The table below lists the longitudinal speed of sound and mean nearest-neighbour distance of 7 crystals of space group P4/mmm, calculated with LDA in Quantum ESPRESSO 7.5.

```
crystal  longitudinal speed of sound (km/s)  mean nearest-neighbour distance (Å)
SrCaS2                                  5.9                               2.8734
NaAgCl2                                 4.1                               2.6932
RhIr                                    6.0                               2.6743
SrCaO2                                  6.9                               2.4523
Zr2CN                                   8.5                               2.2897
Hf2CN                                   6.5                               2.2597
Ti2CN                                  10.5                               2.1070
```

Among these crystals, NaAgCl2 has the lowest longitudinal speed of sound (4.1 km/s) and Ti2CN the highest (10.5 km/s). Compare the mean nearest-neighbour distance and longitudinal speed of sound columns: a larger mean nearest-neighbour distance tends to go with a lower longitudinal speed of sound. NaAgCl2 and SrCaS2 break the rule: SrCaS2 has a larger mean nearest-neighbour distance (2.8734 Å against 2.6932 Å) and still a higher longitudinal speed of sound (5.9 km/s against 4.1 km/s). A series in which one element moves down its group shows the longitudinal speed of sound decreasing at every step: Ti2CN 10.5 km/s, Zr2CN 8.5 km/s, Hf2CN 6.5 km/s.